I calculated the band gaps of 15 crystals that contain potassium with optB88-vdW in VASP 6.6.1, and the table below lists the results. Geometries: relaxed earlier with PBE, then kept fixed for these calculations. Mean atomic masses follow from the formulas alone.

| crystal | mean atomic mass (u) | band gap (eV) |
|---|---|---|
| KTi2AlO6 (P4/mmm) | 25.78 | 1.08 |
| KScTi2O6 (P4/mmm) | 27.58 | 1.37 |
| KTi2FeO6 (P4/mmm) | 28.67 | 0.00 |
| KCrCuN2 (P-4m2) | 36.53 | 0.00 |
| KLaTi2O6 (P4/mmm) | 36.97 | 1.80 |
| KScCd2F8 (Cm) | 38.40 | 3.60 |
| KTi2BiO6 (P4/mmm) | 43.98 | 1.79 |
| KCuMoN2 (P-4m2) | 45.32 | 0.00 |
| KLaRu2O6 (P4/mmm) | 47.61 | 0.00 |
| KCuTeN2 (P-4m2) | 51.65 | 0.00 |
| KZr2BiO6 (P4/mmm) | 52.65 | 1.98 |
| KScHg2F8 (Cm) | 53.10 | 1.94 |
| KTaO3 (cubic perovskite) | 53.61 | 2.13 |
| KCuWN2 (P-4m2) | 62.90 | 0.00 |
| KAu3S2 (C2/m) | 115.69 | 1.14 |

Similar mean atomic mass, different band gap: KCuTeN2 has 51.65 u and 0.00 eV, KZr2BiO6 has 52.65 u and 1.98 eV. There is no clear trend linking the mean atomic mass to the band gap across these rows. Mean band gap: 0.00 eV over the 4 crystals that contain copper, 1.53 eV over all others.